The following entries cover 11 crystals of space group I-4m2 that contain tin. Their Debye temperature and maximum zone-centre phonon frequency without LO shift are calculated values, obtained with MACE-MPA-0 in MACE. Mean atomic masses are derived from the formulae, not from the calculations.

```
crystal     elastic Debye temperature (K)  max. phonon at Γ, no LO shift (cm⁻¹)  mean atomic mass (u)
Ge5Sn2Pb3                          153.38                                177.88                   122
SmFeNiSn2                          153.24                                197.49                   100
CuAg2Sn                            156.02                                144.19                    99
Si3GeSn2                           289.45                                313.14                    66
Si2Ge3Sn                           287.44                                303.61                    65
Si2Sn                              315.23                                370.84                    58
Hf2SiSnO8                          395.80                                918.25                    53
HfGe2SnO8                          490.05                                863.80                    48
HfSiGeSnO8                         510.82                                939.15                    44
HfSi2SnO8                          579.80                                962.91                    40
Si4SnC5                            791.18                                814.81                    29
```

A higher Debye temperature generally goes with a higher maximum zone-centre phonon frequency without LO shift in this table, with some exceptions. Compared with SmFeNiSn2, CuAg2Sn has the higher Debye temperature (156.02 K against 153.24 K) and yet the lower maximum zone-centre phonon frequency without LO shift (144.19 cm⁻¹ against 197.49 cm⁻¹). Averaged over the 4 crystals that contain oxygen, the maximum zone-centre phonon frequency without LO shift is 921.03 cm⁻¹. The remaining crystals average 331.71 cm⁻¹.